### Calculated mean nearest-neighbour distance, density and formation energy for crystals of space group P3m1 that contain arsenic

Below are 12 crystals of space group P3m1 that contain arsenic. Their mean nearest-neighbour distance, density and formation energy come from PBEsol calculations carried out in VASP.

| crystal | mean nearest-neighbour distance (Å) | density (g/cm³) | formation energy (eV/atom) |
|---|---|---|---|
| Ga3AsN4 | 1.95 | 5.70 | -0.17 |
| In3As2P | 2.59 | 5.33 | -0.19 |
| GaSb2As3 | 2.58 | 5.15 | 0.09 |
| In4AsP3 | 2.56 | 5.00 | -0.19 |
| Al2GaIn3As6 | 2.52 | 4.98 | -0.27 |
| GaAsN2 | 1.94 | 4.97 | 0.17 |
| AlSbAs2 | 2.65 | 4.75 | 0.03 |
| Al4BiAs3 | 2.50 | 4.51 | -0.24 |
| Mg2ZnAs2 | 2.61 | 4.43 | -0.46 |
| Al3InAs2P2 | 2.44 | 3.70 | -0.39 |
| Al8As7P | 2.43 | 3.54 | -0.45 |
| Al4AsP3 | 2.38 | 2.72 | -0.53 |

Ga3AsN4 has the highest density in the table, 5.70 g/cm³, and Al4AsP3 the lowest, 2.72 g/cm³. A higher formation energy tends to go with a higher density in this table.

For GaAsN2 and In3As2P, the formation energy is 0.17 eV/atom and -0.19 eV/atom, and the density is 4.97 g/cm³ and 5.33 g/cm³. Here the crystal with the higher formation energy has the lower density, against the tendency. The 6 crystals that contain aluminium have a mean density of 4.03 g/cm³, the others one of 5.10 g/cm³.